### Calculated change in volume per atom, distance to the site's neighbours and maximum gap near the Fermi level of point defects in crystals that contain bismuth

Below are change in volume per atom, distance to the site's neighbours and maximum gap near the Fermi level of 6 point defects in crystals that contain bismuth, all computed with PBE using SIESTA 5.4.2.

| crystal | crystal structure | defect | change in volume (%) | mean distance to neighbours (Å) | max. gap near the Fermi level (eV) |
|---|---|---|---|---|---|
| Li2NbBiO6 | R-3 | 16.7% P | 33.414 | 2.43 | 0.5 |
| SiBi12O20 | I23 | N-doped, cell of 33 atoms | 1.195 | 2.33 | 1.4 |
| AuBiO3 | Ama2 | 8.33% N | -0.064 | 2.01 | 0.6 |
| NaLaMg4Bi4 | P2/m | 12.5% Te | -0.243 | 3.20 | 0.5 |
| BaMg2Bi2 | P-3m1 | 8.33% Sn | -0.323 | 2.93 | 0.4 |
| SrMg2Bi2 | P-3m1 | 16.7% Sn | -0.661 | 2.92 | 0.5 |

Where the maximum gap near the Fermi level is larger, the distance to the site's neighbours is usually smaller. Compared with AuBiO3 with 8.33% N, N-doped SiBi12O20 has a larger maximum gap near the Fermi level (1.4 eV, 0.6 eV) and still a larger distance to the site's neighbours (2.33 Å, 2.01 Å). The 3 crystals that contain oxygen have a mean distance to the site's neighbours of 2.26 Å, the others one of 3.02 Å.